Here are calculated values for 10 crystals that contain aluminium, covering bulk modulus, minimum optical phonon frequency and density of states near the Fermi level, obtained with PBE using VASP.

\begin{tabular}{lrrr}
\hline
crystal & bulk modulus (GPa) & min. optical phonon at Γ (cm⁻¹) & DOS within 0.2 eV of the Fermi level (states/eV per atom) \\
\hline
AlGaCoRu (P4mm) & 188.7 & 155 & 0.60 \\
MnAlNiPd (P4mm) & 145.5 & 128 & 0.54 \\
AlCo2Mo (P4/mmm) & 216.7 & 169 & 0.51 \\
AlNiCu2 (P3m1) & 134.6 & 92 & 0.47 \\
AlNiAgPt (P4mm) & 146.0 & 99 & 0.45 \\
ZrAl2Sn (Pmm2) & 84.0 & 46 & 0.42 \\
Al5Ag (C2/m) & 82.0 & 76 & 0.34 \\
AlGaSbN (Pmm2) & 73.0 & 97 & 0.31 \\
Li2AlIn (Heusler) & 37.3 & 136 & 0.30 \\
AlGaSbP (R3m) & 60.5 & 70 & 0.04 \\
\hline
\end{tabular}

Looking at the density of states near the Fermi level, the extremes are AlGaCoRu at 0.60 states/eV per atom and AlGaSbP at 0.04 states/eV per atom. As a rough rule in this table, the bulk modulus is higher for crystals whose density of states near the Fermi level is higher, although not every pair follows it. This does not hold for AlGaCoRu and AlCo2Mo: the density of states near the Fermi level of AlGaCoRu is higher (0.60 states/eV per atom compared with 0.51 states/eV per atom), but its bulk modulus is lower, 188.7 GPa against 216.7 GPa.